For 9 crystals that contain arsenic, the table gives the band gaps. These are calculated values, obtained with HISS in the unnamed plane-wave code. Structures were relaxed with r2SCAN first, and the properties were then calculated on those fixed structures with a different method. No calculation is behind the mean atomic mass. It is fixed by the composition given in the formula.

| crystal | mean atomic mass (u) | band gap (eV) |
|---|---|---|
| BaNi2As2 (I4/mmm) | 80.9 | 0.0 |
| BaZn2As2 (I4/mmm) | 83.6 | 0.5 |
| BaRh2As2 (I4/mmm) | 98.6 | 0.0 |
| AlGaBiAs (P3m1) | 95.2 | 0.0 |
| ScPd7As2 (I4/mmm) | 94.0 | 0.0 |
| B3SbAsP (P3m1) | 43.3 | 1.3 |
| ZnGeAs2 (I-42d) | 72.0 | 1.4 |
| GaB2As3 (P3m1) | 52.7 | 1.1 |
| La5As4P (Immm) | 102.5 | 0.2 |

As a rough rule in this set, the larger the band gap, the lower the mean atomic mass, with some pairs breaking the pattern. The trend does not hold for La5As4P compared with BaNi2As2. Although La5As4P has the larger band gap, 0.2 eV against 0.0 eV, its mean atomic mass of 102.5 u is higher than the 80.9 u of BaNi2As2.